Crystals of space group P4/mmm that contain chlorine and their calculated elastic constant C33 and elastic constant C11

Calculated values of the elastic constant C33 and elastic constant C11 are reported here for 10 crystals of space group P4/mmm that contain chlorine. All calculations used MACE-MPA-0 as implemented in MACE.

| crystal | C33 (GPa) | C11 (GPa) |
|---|---|---|
| Tl2ICl | 34 | 23.38 |
| In2ICl | 35 | 25.71 |
| CsBaI2Cl | 37 | 26.63 |
| CsSnI2Cl | 41 | 39.20 |
| CsPbI2Cl | 43 | 37.98 |
| K2BrCl | 44 | 43.91 |
| Cs2NaLaCl6 | 50 | 23.88 |
| Na6IClO2 | 56 | 56.87 |
| LaBi2ClO4 | 67 | 148.44 |
| Na2BrCl | 70 | 69.43 |

Among the crystals listed, LaBi2ClO4 has the highest elastic constant C11 (148.44 GPa) and Tl2ICl the lowest (23.38 GPa). A higher elastic constant C11 is, for the most part, accompanied by a higher elastic constant C33. The tendency does not hold for CsSnI2Cl compared with Cs2NaLaCl6. Although the elastic constant C11 of CsSnI2Cl is higher, 39.20 GPa as opposed to 23.88 GPa, its elastic constant C33 of 41 GPa is lower than the 50 GPa of Cs2NaLaCl6. The 6 crystals that contain iodine have a mean elastic constant C11 of 34.96 GPa, compared with 71.42 GPa for the rest.